Properties of crystals that contain copper: bulk modulus and mean nearest-neighbour distance

This table collects calculated bulk modulus and mean nearest-neighbour distance for 8 crystals that contain copper. All values come from PBEsol calculations carried out in VASP.

| crystal | structure | bulk modulus (GPa) | mean nearest-neighbour distance (Å) |
|---|---|---|---|
| LaCu5 | P6/mmm | 112.3 | 2.5750 |
| In2CuSbS2 | I-4m2 | 59.4 | 2.4771 |
| TaCu2 | P6/mmm | 193.5 | 2.4905 |
| InCuSn2 | P4/mmm | 62.5 | 3.1489 |
| NiCu2Pt | I4/mmm | 211.1 | 2.5679 |
| Ti3Cu2Mo | P-3m1 | 157.3 | 2.6449 |
| Al3Cu | R-3m | 97.4 | 2.6317 |
| CuAg5Sn2 | Pmm2 | 104.4 | 2.8652 |

No consistent connection between the mean nearest-neighbour distance and the bulk modulus can be seen among these crystals. Of the crystals listed, NiCu2Pt has the highest bulk modulus, at 211.1 GPa, and In2CuSbS2 the lowest, at 59.4 GPa.